## A computational survey of change in volume per atom and distance to the site's neighbours in point defects in crystals that contain tin

Using PBEsol within the unnamed code, we calculated the change in volume per atom and distance to the site's neighbours of 10 point defects in crystals that contain tin. The results are collected in the table.

| crystal | crystal structure | defect | change in volume (%) | mean distance to neighbours (Å) |
|---|---|---|---|---|
| CuAg5Sn2 | Pm | 12.5% Cd | −0.76 | 2.904 |
| Ge3Sn | P3m1 | Mn-doped, cell of 36 atoms | −0.65 | 2.521 |
| In2SnBi2 | C2/m | Cd-doped, cell of 30 atoms | −0.46 | 3.007 |
| CdAg5Sn2 | Pmm2 | Mg-doped, cell of 32 atoms | −0.44 | 2.989 |
| Si4Sn | R3m | Al-doped, cell of 40 atoms | 0.43 | 2.439 |
| Sn2PbSe2S | P3m1 | Sb-doped, cell of 24 atoms | 0.47 | 2.871 |
| TiFe2Sn | Heusler | 25% Co | 0.62 | 2.586 |
| Si2GeSn2 | Imm2 | 12.5% As | 1.16 | 2.523 |
| MgZnGeSnO6 | R3 | Cd-doped, cell of 40 atoms | 2.07 | 2.141 |
| Ag5HgSn2 | Pm | 20% Pb | 12.96 | 3.244 |

Within this table, no clear relation between the change in volume per atom and the distance to the site's neighbours is apparent. The distance to the site's neighbours ranges from 2.141 Å for Cd-doped MgZnGeSnO6 to 3.244 Å for Ag5HgSn2 with 20% Pb.